Below are 7 point defects in crystals that contain hafnium with their gap between filled and empty levels and maximum atomic spin moment, as calculated using VASP with PBE0. Before these calculations, all structures were relaxed using PBE.

| crystal | crystal structure | defect | gap between filled and empty levels (eV) | max. spin moment of an atom (μB) |
|---|---|---|---|---|
| ZrHfSi2O8 | I-4m2 | 25% Fe | 0.0 | 3.525 |
| Hf2VAlO8 | I-4 | Hf vacancy (site 1 of 2), cell of 23 atoms | 0.0 | 0.705 |
| HfZnSb2 | R3m | Cu interstitial, cell of 29 atoms | 1.3 | 0.299 |
| HfTiSi2O8 | Cmmm | F interstitial, cell of 25 atoms | 2.5 | 0.411 |
| Hf2GeO6 | C222 | 16.7% N | 2.8 | 0.560 |
| Hf2SiGeO8 | I-4 | Ta-doped, cell of 24 atoms | 2.9 | 0.770 |
| HfTiO4 | Cm | 12.5% N | 3.0 | 0.567 |

Across these crystals, maximum atomic spin moment shows no clear dependence on gap between filled and empty levels.